Crystals that contain fluorine: minimum direct gaps

The table lists minimum direct gaps for 11 crystals that contain fluorine, calculated at the r2SCAN level with GPAW. The mean atomic mass is not a calculated result but follows from the formula.

| crystal | structure | mean atomic mass (u) | minimum direct gap (eV) |
|---|---|---|---|
| AlAgPt2F12 | P-1 | 47.1 | 1.696 |
| K2NiF6 | Fm-3m | 27.9 | 2.487 |
| PbIF | P4/nmm | 117.7 | 2.516 |
| Cd2HgF6 | P-3m1 | 59.9 | 2.671 |
| MnF2 | P4_2/mnm | 31.0 | 2.852 |
| Pb3IF5 | Cmc2_1 | 93.7 | 3.933 |
| Cs2PbF6 | Fm-3m | 65.2 | 4.589 |
| SrBrF | P4/nmm | 62.2 | 5.865 |
| SrClF | P4/nmm | 47.4 | 6.516 |
| Na2LiScF6 | Fm-3m | 21.2 | 7.103 |
| BaAlBO3F2 | P-62c | 32.6 | 7.383 |

The minimum direct gap is largest for BaAlBO3F2, at 7.383 eV, and smallest for AlAgPt2F12, at 1.696 eV. Across the table, the minimum direct gap gives little indication of the mean atomic mass. Despite similar minimum direct gaps, 2.487 eV and 2.516 eV, the mean atomic mass of K2NiF6 (27.9 u) differs clearly from that of PbIF (117.7 u).